For 17 crystals of three elements, the formation energy and mean nearest-neighbour distance were calculated with PET-OMat-S+D3(BJ), using UPET, and the results are collected in the table.

<table>
<tr><th>crystal</th><th>structure</th><th>formation energy (eV/atom)</th><th>mean nearest-neighbour distance (Å)</th></tr>
<tr><td>GaIn2As3</td><td>Cc</td><td>-0.2004</td><td>2.525</td></tr>
<tr><td>Ge5SnN8</td><td>R-3m</td><td>-0.0718</td><td>1.948</td></tr>
<tr><td>CdSnS3</td><td>R-3</td><td>-0.5528</td><td>2.546</td></tr>
<tr><td>TiPdGe</td><td>half-Heusler</td><td>-0.6112</td><td>2.551</td></tr>
<tr><td>Si2Ge3Sn</td><td>Imm2</td><td>0.0459</td><td>2.432</td></tr>
<tr><td>MgZnCl4</td><td>C2/m</td><td>-1.7464</td><td>2.479</td></tr>
<tr><td>B3AsP2</td><td>Imm2</td><td>-0.3088</td><td>1.962</td></tr>
<tr><td>Ge2SnN4</td><td>P2_1/m</td><td>-0.0494</td><td>1.872</td></tr>
<tr><td>Al2InN3</td><td>Immm</td><td>-0.7400</td><td>2.041</td></tr>
<tr><td>Cd2AsI</td><td>R3m</td><td>-0.2703</td><td>2.682</td></tr>
<tr><td>GaInTe2</td><td>P3m1</td><td>-0.2863</td><td>2.698</td></tr>
<tr><td>HgPbTe2</td><td>R3m</td><td>-0.0482</td><td>2.897</td></tr>
<tr><td>H3CCl</td><td>P2_1/c</td><td>-0.3745</td><td>1.232</td></tr>
<tr><td>ScAlN2</td><td>P3m1</td><td>-1.5852</td><td>1.948</td></tr>
<tr><td>FeSeS</td><td>P2_12_12</td><td>-0.5663</td><td>2.242</td></tr>
<tr><td>NbI2Cl2</td><td>Immm</td><td>-1.1790</td><td>2.538</td></tr>
<tr><td>NaLaTe2</td><td>R-3m</td><td>-1.4021</td><td>3.206</td></tr>
</table>

The largest mean nearest-neighbour distance in this set belongs to NaLaTe2 (3.206 Å) and the smallest to H3CCl (1.232 Å). Sorting by mean nearest-neighbour distance does not put the formation energy values into any recognisable order. Although B3AsP2 (1.962 Å) and ScAlN2 (1.948 Å) hardly differ in mean nearest-neighbour distance, the formation energy is -0.3088 eV/atom for the first and -1.5852 eV/atom for the second.